This table holds calculated values, not measured ones: the minimum direct gap and surface energy of 16 films that contain indium, obtained with PBEsol in Quantum ESPRESSO.

```
crystal             crystal structure    film  minimum direct gap (eV)  surface energy (J/m²)
In2O3(0001)                      R-3c  14.5 Å                      1.2                   1.21
Ga3In2As5(100)                     C2  13.8 Å                      0.9                   0.82
InAs(110)                 zinc blende  10.8 Å                      0.6                   0.55
InTlS2(11-20)                    R-3m   3.8 Å                      1.7                   0.24
Ga2In2SbAs3(11-20)                R3m   6.4 Å                      0.5                   0.57
LiInSi2O6(001)                   C2/c  10.1 Å                      1.7                   1.30
AlInP2(11-20)                     R3m  10.0 Å                      1.4                   0.79
AlIn4As5(11-20)                   R3m   8.5 Å                      1.0                   0.56
Ga4InP5(11-20)                    R3m   3.9 Å                      2.0                   0.64
AlInS3(11-20)                     R3c  12.6 Å                      1.0                   0.64
In3As2P(11-20)                   P3m1   8.5 Å                      1.0                   0.56
GaInN2(010)                        Cm  10.1 Å                      0.9                   1.57
YIn2N3(010)                      Immm   9.6 Å                      0.5                   0.91
GaIn4SbAs4(11-20)                 R3m   8.6 Å                      0.8                   0.53
InAuTe2(11-20)                    R3m   9.1 Å                      0.8                   0.20
Al2GaInP4(11-20)                 P3m1   9.8 Å                      1.6                   0.75
```

I find the highest surface energy for GaInN2(010), 1.57 J/m², and the lowest for InAuTe2(11-20), 0.20 J/m². As far as this table goes, the surface energy does not follow the minimum direct gap in any recognisable way.